MACE 0.3.16 calculations with MACE-MPA-0 give the elastic constant C33 and minimum optical phonon frequency of the 8 crystals that contain zinc listed here. Unlike the other columns, the mean atomic mass is fixed by the formula alone.

| crystal | C33 (GPa) | min. optical phonon at Γ (cm⁻¹) | mean atomic mass (u) |
|---|---|---|---|
| ZnSi2GeN4 (I-4) | 178.10 | 118 | 31 |
| Zn2GaPN4 (I-4) | 192.58 | 161 | 36 |
| Mg3ZnSn2O8 (R-3m) | 269.88 | 137 | 36 |
| ZnSnO3 (R32) | 238.24 | 86 | 46 |
| Zn4PbS5 (I-4m2) | 86.07 | 20 | 63 |
| Zn4As2Se (P-6m2) | 29.04 | −94 | 70 |
| Zn2AsBr (R-3m) | 79.29 | −65 | 71 |
| Zn4CdCoAu2 (R-3m) | 141.13 | 40 | 103 |

Extremes of elastic constant C33: Mg3ZnSn2O8 at 269.88 GPa and Zn4As2Se at 29.04 GPa. A higher minimum optical phonon frequency tends to go with a higher elastic constant C33. ZnSi2GeN4 and ZnSnO3 run against this trend. The minimum optical phonon frequency of ZnSi2GeN4 is higher (118 cm⁻¹ against 86 cm⁻¹), but its elastic constant C33 is lower (178.10 GPa against 238.24 GPa).

The table reports imaginary phonon frequencies as negative values. Any such value means the structure is not stable in this form.